The table below lists the elastic constant C44 and elastic constant C33 of 11 crystals of three elements, all calculated with PBE in VASP 6.6.1.

```
crystal	C44 (GPa)	C33 (GPa)
SnSiO4 (P-42_1m)	118	521.8
HfMoC (P3m1)	41	384.1
Fe3Co2Ni (P4/mmm)	113	205.1
ZnGeAs2 (I-42d)	47	92.7
Al4InSb5 (R3m)	23	92.5
ZnGa2Se4 (I-4)	32	60.0
ZnPbCl6 (R-3)	16	49.7
Ge4Te3S (R3m)	28	35.9
In3I2Br (P-6m2)	8	24.3
CsRbCl2 (R-3m)	10	19.5
KAu3O2 (P-3m1)	0	9.9
```

Elastic constant C33 and elastic constant C44 broadly move in the same direction in this set: a higher elastic constant C33 tends to come with a higher elastic constant C44. For HfMoC and Fe3Co2Ni, the elastic constant C33 is 384.1 GPa and 205.1 GPa, and the elastic constant C44 is 41 GPa and 113 GPa. Here the crystal with the higher elastic constant C33 has the lower elastic constant C44, against the tendency. If you sort by elastic constant C33, SnSiO4 comes out on top with 521.8 GPa and KAu3O2 at the bottom with 9.9 GPa.